For 14 crystals that contain palladium, we calculated the density and volume per atom. The calculations used PBEsol and were carried out in VASP 6.6.1. The mean atomic mass comes from the formula alone, not from the calculations.

```
crystal                density (g/cm³)  volume per atom (Å³)  mean atomic mass (u)
CuPd (R-3m)                       10.7                  13.1                    85
LiPd (WC type)                     7.0                  13.5                    57
Pd4B (Pmm2)                       10.4                  14.0                    87
PdPt (R-3m)                       17.0                  14.7                   151
PdMo (R-3m)                       11.4                  14.8                   101
TlPd3 (I4/mmm)                    13.5                  16.1                   131
CdPd (P4/mmm)                     11.0                  16.6                   109
PdS (P4_2/m)                       6.8                  16.9                    69
Pd3Bi (Fm-3m)                     13.0                  16.9                   132
PdGe3 (Cu3Au type)                 8.0                  16.9                    81
Pd2TeS (P-6m2)                     8.3                  18.5                    93
Hf2Pd2Se2Br2O3 (P6mm)              7.1                  20.0                    85
SrPd3Se4 (P-43m)                   7.0                  21.4                    90
K2Pd (P4/mmm)                      2.9                  35.8                    62
```

At the top of the density scale sits PdPt, with 17.0 g/cm³. At the bottom sits K2Pd, with 2.9 g/cm³. Look down the table, and a pattern appears. A higher mean atomic mass generally goes with a higher density. SrPd3Se4 and CuPd go against this tendency. SrPd3Se4 has the higher mean atomic mass, 90 u against 85 u. Yet its density is lower, 7.0 g/cm³ against 10.7 g/cm³. The atoms of SrPd3Se4 are heavier than those of CuPd, yet SrPd3Se4 is the less dense of the two. The reason is space. Each atom in SrPd3Se4 takes up 21.4 Å³, against 13.1 Å³ in CuPd. Density is mean atomic mass divided by volume per atom, so the extra room outweighs the extra mass.